This table collects calculated values of formation energy, density and mean nearest-neighbour distance for 12 crystals that contain cobalt. The calculations used PET-OMat-S as implemented in UPET 0.3.1. No calculation enters the mean atomic mass. It is derived from the formula of each crystal.

\begin{tabular}{lrrrrr}
\hline
crystal & structure & formation energy (eV/atom) & density (g/cm³) & mean nearest-neighbour distance (Å) & mean atomic mass (u) \\
\hline
CrFeCoSi & F-43m & -0.24 & 7.2 & 2.4456 & 49 \\
MnFeCoGe & F-43m & -0.20 & 8.7 & 2.4653 & 61 \\
CdCo3N & Pm-3m & 0.00 & 8.8 & 2.0852 & 61 \\
AlCoCuAg & I-4m2 & 0.04 & 7.9 & 2.6074 & 64 \\
CoPt2RuSi8 & P2/m & -0.43 & 7.1 & 2.3756 & 65 \\
Co3Pd & P4/mmm & 0.05 & 9.7 & 2.4998 & 71 \\
Fe4Co3Pt & Cmmm & -0.06 & 10.2 & 2.4748 & 74 \\
MnFe5Co2Pt2 & P4/mmm & -0.05 & 11.3 & 2.4975 & 84 \\
In2Co3Pd3Sn2 & Pmm2 & -0.10 & 9.0 & 2.5828 & 96 \\
CoAg2Sn & Pm & 0.18 & 9.4 & 2.6752 & 98 \\
Ga4CoIr3 & Im-3m & -0.34 & 13.7 & 2.6202 & 114 \\
Y2MnCoPb2 & P-4m2 & -0.21 & 8.4 & 2.8900 & 118 \\
\hline
\end{tabular}

On the whole, the crystals with the higher mean atomic mass are also those with the larger mean nearest-neighbour distance. Compare Fe4Co3Pt with AlCoCuAg. The mean atomic mass is 74 u for Fe4Co3Pt and 64 u for AlCoCuAg. The mean nearest-neighbour distance, however, is 2.4748 Å for Fe4Co3Pt and 2.6074 Å for AlCoCuAg, so it is smaller for Fe4Co3Pt. Of all crystals in the table, Y2MnCoPb2 has the largest mean nearest-neighbour distance, at 2.8900 Å. The smallest mean nearest-neighbour distance belongs to CdCo3N, at 2.0852 Å.